### Computed density, degree of spin polarisation near the Fermi level, maximum atomic spin moment and density of states near the Fermi level for a set of crystals of three elements

This table reports calculated density, degree of spin polarisation near the Fermi level, maximum atomic spin moment and density of states near the Fermi level for 8 crystals of three elements. All values come from PBEsol calculations performed in VASP 6.6.1.

```
crystal	structure	density (g/cm³)	degree of spin polarisation (%)	max. spin moment of an atom (μB)	DOS within 0.2 eV of the Fermi level (states/eV per atom)
Cr3FeAs4	P2/m	7.1	6.49	2.41	0.7
Co2SiGe	P2_1/m	7.6	14.65	0.27	0.6
TaMn2B6	P6/mmm	8.3	32.46	1.68	0.3
Co4PtGe	P-6m2	11.7	52.49	1.59	1.2
FeNi5Pt2	P4/mmm	13.0	56.12	2.89	1.3
Fe6NiPd	P4/mmm	8.9	61.41	2.68	1.0
V3AlO6	Pm	4.6	65.17	2.05	0.5
Pr2Au2Sn	P4/mbm	10.8	82.38	2.01	3.1
```

For most pairs of crystals in the table, the one with the higher density of states near the Fermi level also has the higher density. An exception is Cr3FeAs4. Its density of states near the Fermi level (0.7 states/eV per atom) is higher than that of TaMn2B6 (0.3 states/eV per atom), yet its density, 7.1 g/cm³, is lower than the 8.3 g/cm³ of TaMn2B6. Of all entries, FeNi5Pt2 has the highest density and V3AlO6 the lowest density, at 13.0 g/cm³ and 4.6 g/cm³ respectively.